### Calculated effective hole mass and band gap for crystals that contain silicon

For each of 6 crystals that contain silicon, the effective hole mass and band gap were calculated with rev-vdW-DF2, using CP2K, and are entered in the table.

```
crystal,structure,hole mass (mₑ),band gap (eV)
Li2SiO3,Cmc2_1,2.46,5.125
SiSnC2,P-6m2,0.59,0.478
Si3GeO8,Cmmm,1.34,3.494
TiSiC2,R3m,1.42,1.269
Mg2SiSnAs4,I-4,0.18,0.794
Si2Sn,Imm2,0.13,0.329
```

In crystals whose effective hole mass is larger, the band gap is mostly larger. SiSnC2 goes against this: its effective hole mass is larger than that of Mg2SiSnAs4 (0.59 mₑ against 0.18 mₑ), yet its band gap of 0.478 eV is smaller than the 0.794 eV of Mg2SiSnAs4. Split by whether they contain tin: 3 crystals do, with a mean band gap of 0.534 eV, and the rest average 3.296 eV.